Electron affinity and mean nearest-neighbour distance of single layers from calculation

We calculate the electron affinity and mean nearest-neighbour distance of 9 single layers with r2SCAN+rVV10, using the unnamed code, and collect the results in the table below.

| crystal | electron affinity (eV) | mean nearest-neighbour distance (Å) |
|---|---|---|
| SnS | 3.05 | 2.57 |
| PbIBr | 3.94 | 3.11 |
| InSe | 4.21 | 2.64 |
| BSb | 4.23 | 2.14 |
| NiBr2 | 4.79 | 2.54 |
| Hf4PtTe2S8 | 4.98 | 2.54 |
| PdN2O6 | 5.31 | 1.33 |
| HfTiVS6 | 6.12 | 2.40 |
| V2O5 | 6.64 | 1.68 |

Of all entries, PbIBr shows the largest mean nearest-neighbour distance (3.11 Å) and PdN2O6 the smallest (1.33 Å). You can see a tendency for the mean nearest-neighbour distance to be smaller where the electron affinity is larger. Hf4PtTe2S8 does not fit this tendency: its electron affinity is larger than that of BSb (4.98 eV against 4.23 eV), yet its mean nearest-neighbour distance is larger, 2.54 Å against 2.14 Å.